### Crystals of space group C2/m: calculated formation energy, transverse speed of sound and bulk modulus

This table collects calculated formation energy, transverse speed of sound and bulk modulus for 10 crystals of space group C2/m, obtained with SevenNet-l3i5 in SevenNet. These results do not establish that every crystal listed can be synthesised. Some of the crystals are known only from calculations.

```
crystal,formation energy (eV/atom),transverse speed of sound (km/s),bulk modulus (GPa)
Zn13Cr,-0.010,1.71,79.7
TiW6,-0.030,1.95,269.9
In2Ni3Bi2,-0.074,1.59,89.1
CdAuP3,-0.097,1.44,62.6
CrWSi4,-0.337,3.34,209.1
Ba2PbBiS6,-0.885,1.26,47.7
AlIn3Cu4O8,-1.343,2.64,131.2
Al2GaInCu4O8,-1.612,3.21,155.6
Sc3AlN4,-1.697,5.45,205.3
ZnSiO3,-2.056,3.56,170.2
```

The highest bulk modulus in the table belongs to TiW6, at 269.9 GPa, and the lowest to Ba2PbBiS6, at 47.7 GPa. The bulk modulus and the transverse speed of sound tend to rise together across the table. The tendency does not hold for TiW6 and ZnSiO3. Although TiW6 has a higher bulk modulus, 269.9 GPa against 170.2 GPa, its transverse speed of sound of 1.95 km/s is lower than the 3.56 km/s of ZnSiO3.